Young's modulus, formation energy, mean nearest-neighbour distance and bulk modulus in crystals of space group Fd-3m, calculated values

The table lists the Young's modulus, formation energy, mean nearest-neighbour distance and bulk modulus of 15 crystals of space group Fd-3m, calculated with PET-OMAD-S in UPET.

<table>
<tr><th>crystal</th><th>Young's modulus (GPa)</th><th>formation energy (eV/atom)</th><th>mean nearest-neighbour distance (Å)</th><th>bulk modulus (GPa)</th></tr>
<tr><td>Si3N4</td><td>584.77</td><td>−1.18</td><td>1.81</td><td>311.6</td></tr>
<tr><td>Tl2BrCl</td><td>19.04</td><td>−0.92</td><td>3.20</td><td>21.8</td></tr>
<tr><td>ScTaC2</td><td>401.26</td><td>−0.76</td><td>2.23</td><td>224.7</td></tr>
<tr><td>Ti2C</td><td>211.71</td><td>−0.72</td><td>2.09</td><td>137.6</td></tr>
<tr><td>Pb2SeS</td><td>63.21</td><td>−0.54</td><td>2.98</td><td>50.5</td></tr>
<tr><td>NbVC2</td><td>395.54</td><td>−0.53</td><td>2.12</td><td>284.7</td></tr>
<tr><td>SnS2</td><td>71.15</td><td>−0.44</td><td>2.57</td><td>41.3</td></tr>
<tr><td>LiGa</td><td>65.36</td><td>−0.34</td><td>2.66</td><td>45.1</td></tr>
<tr><td>LiCd</td><td>45.77</td><td>−0.28</td><td>2.86</td><td>41.7</td></tr>
<tr><td>LiZn</td><td>69.45</td><td>−0.20</td><td>2.62</td><td>47.2</td></tr>
<tr><td>LiAl</td><td>78.74</td><td>−0.17</td><td>2.74</td><td>47.0</td></tr>
<tr><td>Ge3N4</td><td>380.26</td><td>−0.15</td><td>1.92</td><td>218.9</td></tr>
<tr><td>Ge3P4</td><td>59.51</td><td>0.20</td><td>2.39</td><td>85.9</td></tr>
<tr><td>Ge3As4</td><td>36.65</td><td>0.20</td><td>2.52</td><td>65.9</td></tr>
<tr><td>Ge2C</td><td>128.78</td><td>0.82</td><td>2.17</td><td>56.9</td></tr>
</table>

In most cases, a crystal with a higher Young's modulus has a smaller mean nearest-neighbour distance. LiAl has a higher Young's modulus than Ge3P4 (78.74 GPa against 59.51 GPa). Its mean nearest-neighbour distance, at 2.74 Å, is nevertheless larger than the 2.39 Å of Ge3P4. The highest Young's modulus is found for Si3N4 and the lowest for Tl2BrCl, with 584.77 GPa and 19.04 GPa.